## Crystals that contain manganese and their minimum optical phonon frequency and shear modulus

The following table gives calculated values for the minimum optical phonon frequency and shear modulus of 10 crystals that contain manganese. All values come from MACE-MPA-0 calculations performed in MACE 0.3.16.

```
crystal,structure,min. optical phonon at Γ (cm⁻¹),shear modulus (GPa)
YScMn2O6,P-3m1,-64.70,67
MnZn5Te4Se2,Cm,45.65,20
Mn6SiGeC2,P4/mmm,59.09,64
Ti2VMn2Zn3,Amm2,68.32,48
Mn6NiIr,P-6m2,95.07,102
HfMn2SnO6,R3,103.04,68
MnAl2B6,R-3m,112.35,93
Mn2FeSnC,P4/mmm,114.40,76
MnCoNi5Os,Pmm2,122.26,103
VMnSi4,C2/m,210.04,120
```

As a rule, those crystals whose minimum optical phonon frequency is higher also have a shear modulus that is higher. Not every crystal fits. Ti2VMn2Zn3 has a higher minimum optical phonon frequency than YScMn2O6 (68.32 cm⁻¹ against -64.70 cm⁻¹), but a lower shear modulus (48 GPa against 67 GPa). The extremes of the minimum optical phonon frequency in this set are VMnSi4, at 210.04 cm⁻¹, and YScMn2O6, at -64.70 cm⁻¹, the former being the highest and the latter the lowest. The negative entries among the phonon frequencies represent imaginary modes, and a structure that has them is not stable in the form for which they were computed.